Elastic constant C44, bulk modulus and shear modulus of 12 crystals that contain nickel, from EAM calculations in LAMMPS.

```
crystal       structure  C44 (GPa)  bulk modulus (GPa)  shear modulus (GPa)
Fe2NiAg            P3m1       35.5               107.3                   38
Ni3CuAg2           P3m1       28.7               117.1                   33
Ni2Pd             P-3m1       47.1               144.4                   53
Ni2Pd         CdI2 type       47.1               144.5                   53
Fe6NiCu          P4/mmm      106.4               157.7                   65
CoNi2Cu            P4mm      109.8               163.5                   75
Co3Ni4Cu           P4mm      110.0               170.4                   74
Fe3Ni4Pt           R-3m       49.3               172.3                   58
Fe8Co7Ni         P4/mmm      125.7               179.3                   65
Co3Ni4Pd8Pt         R3m       51.1               183.7                   57
FeNiPt2            P3m1       54.5               197.8                   54
Fe2Co3Ni2Pt7       P4mm       91.2               221.9                   60
```

Elastic constant C44 ranges from 28.7 GPa for Ni3CuAg2 to 125.7 GPa for Fe8Co7Ni. On the whole, the higher the elastic constant C44, the higher the shear modulus.

Fe8Co7Ni and CoNi2Cu go against this. Fe8Co7Ni has the higher elastic constant C44 (125.7 GPa against 109.8 GPa) but a lower shear modulus (65 GPa against 75 GPa). Crystals that contain cobalt (5 of them) average 97.6 GPa in elastic constant C44, against 52.7 GPa for the others.